### Maximum atomic spin moment, mean nearest-neighbour distance and formation energy for a set of crystals that contain tellurium

PBEsol calculations in VASP 6.6.1 give the maximum atomic spin moment, mean nearest-neighbour distance and formation energy of the 14 crystals that contain tellurium listed here. Unlike the other columns, the mean atomic mass comes from the formula alone.

| crystal | structure | max. spin moment of an atom (μB) | mean atomic mass (u) | mean nearest-neighbour distance (Å) | formation energy (eV/atom) |
|---|---|---|---|---|---|
| Li2Cr3TeO8 | R-3m | 2.67 | 30.39 | 1.99 | -1.85 |
| CuPb2TeO6 | I4/m | 0.57 | 70.15 | 2.09 | -1.04 |
| Cr2TeSe | Amm2 | 3.25 | 77.64 | 2.63 | -0.08 |
| KFeTe2 | C2/c | 2.68 | 87.54 | 2.75 | -0.41 |
| CaMn2Te3 | P-3m1 | 4.18 | 88.79 | 2.90 | -0.46 |
| MnCoTe2 | Pmma | 2.63 | 92.27 | 2.59 | -0.06 |
| CrCuTe2 | P-4m2 | 3.15 | 92.69 | 2.55 | 0.12 |
| TlFeNiTeS | C222_1 | 1.73 | 95.72 | 2.47 | -0.24 |
| VSbTe2Se2 | P2/m | 1.08 | 97.64 | 2.59 | -0.29 |
| Tl2Fe2Ni2Te3S | C2 | 1.98 | 105.27 | 2.51 | -0.16 |
| MnZnCd2Te4 | Cm | 4.20 | 106.94 | 2.69 | -0.26 |
| MnIn2PbTe4 | I-42m | 4.01 | 125.27 | 2.87 | -0.10 |
| MnHgTe2 | P-3m1 | 2.69 | 127.68 | 2.87 | -0.10 |
| SmLuTe2 | R-3m | 5.58 | 145.13 | 3.03 | -1.44 |

Of all entries, SmLuTe2 has the largest maximum atomic spin moment (5.58 μB) and CuPb2TeO6 the smallest (0.57 μB). In most cases, the crystals with the larger mean nearest-neighbour distance also have the larger maximum atomic spin moment. Exceptions exist. For VSbTe2Se2, the mean nearest-neighbour distance is 2.59 Å and the maximum atomic spin moment 1.08 μB, for Li2Cr3TeO8 they are 1.99 Å and 2.67 μB, so the mean nearest-neighbour distance of VSbTe2Se2 is larger while its maximum atomic spin moment is smaller. CrCuTe2 and VSbTe2Se2 have nearly the same mean nearest-neighbour distance, 2.55 Å and 2.59 Å, but clearly different maximum atomic spin moments, 3.15 μB and 1.08 μB.